### Computed outward shift of the neighbours and maximum gap near the Fermi level across point defects in crystals that contain aluminium

Calculated values of outward shift of the neighbours and maximum gap near the Fermi level are given for 16 point defects in crystals that contain aluminium. The calculations used PBE in VASP 6.6.1.

| crystal | crystal structure | defect | mean outward shift of neighbours (Å) | max. gap near the Fermi level (eV) |
|---|---|---|---|---|
| Al2SbAs | R3m | Sb-on-Al antisite (next to 1 As and 3 Sb), cell of 28 atoms | 0.271 | 0.4 |
| LaYAl2O6 | R32 | Y vacancy, cell of 39 atoms | 0.235 | 4.5 |
| ScAlGa2O6 | R3 | Ga vacancy (site 1 of 2), cell of 39 atoms | 0.190 | 3.5 |
| AlInP2 | P3m1 | Al-on-P antisite (next to 4 Al), cell of 32 atoms | 0.157 | 0.4 |
| Al2SeS | Pmn2_1 | Al vacancy (next to 1 Al and 3 S), cell of 31 atoms | 0.148 | 1.5 |
| Al3InO6 | R3 | O vacancy (3-fold site), cell of 39 atoms | 0.115 | 1.9 |
| AlGaIn2O6 | R3 | In-on-Ga antisite, cell of 40 atoms | 0.110 | 1.9 |
| Sr2TaAlO6 | Fm-3m | Sr vacancy, cell of 39 atoms | 0.066 | 3.7 |
| Al3Ga2InN6 | Cm | Ga-on-Al antisite (site 1 of 3), cell of 36 atoms | 0.053 | 1.9 |
| ScAlGaN3 | Imm2 | Ga-on-Al antisite, cell of 30 atoms | 0.053 | 1.7 |
| AlP | zinc blende | P-on-Al antisite, cell of 54 atoms | 0.034 | 0.6 |
| Al4InCuS8 | R3m | S vacancy (next to 4 Al), cell of 27 atoms | 0.008 | 0.3 |
| AlGaO3 | C2/m | Al-on-Ga antisite, cell of 30 atoms | -0.063 | 3.2 |
| Al3InAs4 | P-4m2 | Al vacancy (site 2 of 2), cell of 31 atoms | -0.064 | 0.8 |
| Al2GaInN4 | I-4 | Ga-on-In antisite, cell of 32 atoms | -0.137 | 2.0 |
| Al2GaIn3N6 | Cm | Ga-on-In antisite (site 1 of 3), cell of 36 atoms | -0.150 | 0.8 |

Values of outward shift of the neighbours range from -0.150 Å for the Ga-on-In antisite in Al2GaIn3N6 to 0.271 Å for the Sb-on-Al antisite in Al2SbAs. No clear link between the outward shift of the neighbours and the maximum gap near the Fermi level appears in these data.